Calculated surface energy and mean nearest-neighbour distance: films with (100) faces

The table below collects the surface energy and mean nearest-neighbour distance for 11 films with (100) faces, computed with MACE-MPA-0 in MACE.

| crystal | crystal structure | film | surface energy (J/m²) | mean nearest-neighbour distance (Å) |
|---|---|---|---|---|
| ZrHfSi2(100) | P2_1/m | 10.6 Å | 1.90 | 2.6015 |
| IrO2(100) | P4_2/mnm | 11.4 Å | 1.75 | 1.9719 |
| CuPd3(100) | I4/mmm | 7.6 Å | 1.53 | 2.7032 |
| CoIrSiGe(100) | P2_1 | 18.4 Å | 1.43 | 2.3356 |
| Mn2FeSn(100) | Ama2 | 8.6 Å | 1.27 | 2.5862 |
| HfSnO4(100) | C2/m | 10.5 Å | 1.26 | 2.0683 |
| LaZnNiSi(100) | Cmmm | 4.2 Å | 1.06 | 2.5178 |
| GeSnO4(100) | Cmmm | 16.3 Å | 0.99 | 1.9311 |
| AlGa4As5(100) | I-4 | 18.0 Å | 0.84 | 2.4928 |
| TiVO4(100) | Cmmm | 9.7 Å | 0.48 | 1.8930 |
| AlGaO3(100) | C2/m | 6.0 Å | 0.38 | 1.8263 |

Most of the time, the crystal with the larger mean nearest-neighbour distance is also the one with the higher surface energy. One exception is LaZnNiSi(100) against IrO2(100): LaZnNiSi(100) has the larger mean nearest-neighbour distance (2.5178 Å against 1.9719 Å), yet its surface energy is lower, 1.06 J/m² against 1.75 J/m². Look also at AlGa4As5(100) and HfSnO4(100). With 2.4928 Å against 2.0683 Å, AlGa4As5(100) has the larger mean nearest-neighbour distance, but its surface energy of 0.84 J/m² is lower than the 1.26 J/m² of HfSnO4(100), so this pair breaks the tendency as well. Similar mean nearest-neighbour distance doesn't mean similar surface energy, as ZrHfSi2(100) (2.6015 Å) and Mn2FeSn(100) (2.5862 Å) show with a surface energy of 1.90 J/m² and 1.27 J/m² respectively.